### Calculated volume per atom and minimum direct gap of crystals of three elements

What follows is a table of 11 crystals of three elements. The volume per atom and minimum direct gap given for each were calculated in VASP with PBEsol.

```json
[
  {"crystal": "NaBCl4 (Cmcm)", "volume per atom (Å³)": 24.15, "minimum direct gap (eV)": 5.815},
  {"crystal": "Mg4Ta2O9 (P3c1)", "volume per atom (Å³)": 10.78, "minimum direct gap (eV)": 4.291},
  {"crystal": "LaY3O6 (Cm)", "volume per atom (Å³)": 13.94, "minimum direct gap (eV)": 4.160},
  {"crystal": "PbICl (half-Heusler)", "volume per atom (Å³)": 33.71, "minimum direct gap (eV)": 2.641},
  {"crystal": "HfSnO3 (P4mm)", "volume per atom (Å³)": 13.86, "minimum direct gap (eV)": 1.994},
  {"crystal": "TaAlO4 (Cmmm)", "volume per atom (Å³)": 10.35, "minimum direct gap (eV)": 1.810},
  {"crystal": "AlGa3P4 (R3m)", "volume per atom (Å³)": 20.18, "minimum direct gap (eV)": 1.704},
  {"crystal": "Hf3Ge3N8 (Imm2)", "volume per atom (Å³)": 11.85, "minimum direct gap (eV)": 1.073},
  {"crystal": "InAlN2 (C2)", "volume per atom (Å³)": 12.29, "minimum direct gap (eV)": 0.975},
  {"crystal": "Zn5HgTe6 (P3m1)", "volume per atom (Å³)": 28.99, "minimum direct gap (eV)": 0.461},
  {"crystal": "Ga5InAs6 (P31m)", "volume per atom (Å³)": 23.51, "minimum direct gap (eV)": 0.190}
]
```

Between the volume per atom and the minimum direct gap no clear relation can be seen in this table. Of all the crystals in the table, NaBCl4 has the largest minimum direct gap, 5.815 eV, and Ga5InAs6 the smallest, 0.190 eV.